Band gaps across crystals of space group C2/m

For 15 crystals of space group C2/m, we calculated the band gaps. The calculations used PBE+D3 and were carried out in CP2K 2026.2. The atomic positions and cells come from an earlier relaxation with PBEsol. No calculation was needed for the mean atomic mass. The chemical formula fixes it.

| crystal | mean atomic mass (u) | band gap (eV) |
|---|---|---|
| Mg2ZnO3 | 27 | 2.76 |
| Mg4Zn3O7 | 29 | 2.53 |
| MgZnO2 | 30 | 2.13 |
| SrCa3O4 | 34 | 3.49 |
| Cu2As2O7 | 35 | 1.35 |
| Ga2O3 | 37 | 2.25 |
| Al2InCu3O6 | 38 | 1.23 |
| AlIn4N5 | 56 | 0.49 |
| CdAuP3 | 80 | 0.00 |
| Au2P3 | 97 | 0.00 |
| Bi4PIO4 | 106 | 0.22 |
| BaSb2 | 127 | 0.00 |
| CuAu3Sn4 | 141 | 0.00 |
| AgAu4 | 179 | 0.00 |
| AgAu6 | 184 | 0.00 |

As a rule, the mean atomic mass is lower where the band gap is larger. SrCa3O4 and Mg4Zn3O7 go against this tendency. SrCa3O4 has the larger band gap, 3.49 eV against 2.53 eV. Yet its mean atomic mass is higher, 34 u against 29 u. On average, the band gap is 1.99 eV for the 8 crystals that contain oxygen. For the rest, it is 0.07 eV.

A known trait of PBE+D3 is that its band gaps are usually smaller than measured ones.